Table: change in volume per atom, density of states near the Fermi level and distance to the site's neighbours, point defects in crystals that contain molybdenum

Below are 19 point defects in crystals that contain molybdenum with their change in volume per atom, density of states near the Fermi level and distance to the site's neighbours. All values were calculated in VASP at the PBE+D3(BJ) level.

| crystal | crystal structure | defect | change in volume (%) | DOS within 0.4 eV of the Fermi level (states/eV per atom) | mean distance to neighbours (Å) |
|---|---|---|---|---|---|
| ZrMoTeS3 | P3m1 | V-doped, cell of 24 atoms | −1.97 | 0.38 | 2.3899 |
| TaMoS4 | P-6m2 | Re-doped, −1.2% biaxial strain in the (0001) plane, cell of 24 atoms | −1.46 | 0.41 | 2.3954 |
| TaMoSe4 | P-6m2 | P-doped, cell of 24 atoms | −0.69 | 0.37 | 2.4373 |
| NbWMo2Se8 | P3m1 | 25% Al | 0.98 | 0.28 | 2.5074 |
| ReMoTeS3 | P3m1 | 8.33% Cl | 1.35 | 0.45 | 2.5370 |
| MoPI | P6_3mc | 25% Se | −2.34 | 0.35 | 2.5491 |
| VMoSe2S2 | P3m1 | Br-doped, cell of 24 atoms | −0.87 | 0.37 | 2.5776 |
| TaMo3Se2S6 | Pm | 8.33% As | 0.22 | 0.31 | 2.5894 |
| ZrMoS4 | Pmmn | Lu-doped, cell of 24 atoms | 0.65 | 0.56 | 2.6021 |
| NbMoSe4 | P-6m2 | 25% As | −3.25 | 0.56 | 2.6439 |
| TiMoSe2S2 | P3m1 | Sb-doped, cell of 24 atoms | 2.86 | 0.32 | 2.6521 |
| TaW2MoSe8 | P3m1 | 12.5% Bi | 2.34 | 0.31 | 2.7639 |
| TaWMo2Se8 | P-6m2 | 25% Sb | 2.92 | 0.26 | 2.7721 |
| TaMo3S8 | Imm2 | 12.5% Sb | 3.34 | 0.43 | 2.8364 |
| TiMo3Te8 | Pm | 6.25% Bi | 0.32 | 0.48 | 2.8914 |
| TaMoTe2Se2 | Cm | Bi-doped, cell of 24 atoms | 1.33 | 0.55 | 2.8948 |
| Ta2WMoSe8 | Imm2 | 6.25% Sb | 0.17 | 0.35 | 2.9086 |
| HfMoS4 | P-6m2 | 25% Bi | 8.51 | 0.56 | 2.9859 |
| HfMoSe4 | P-3m1 | 12.5% Sb | 0.47 | 0.25 | 3.0679 |

No clear trend links the change in volume per atom to the density of states near the Fermi level here. Averaged over the 4 crystals that contain tungsten, the density of states near the Fermi level is 0.30 states/eV per atom. The remaining crystals average 0.42 states/eV per atom.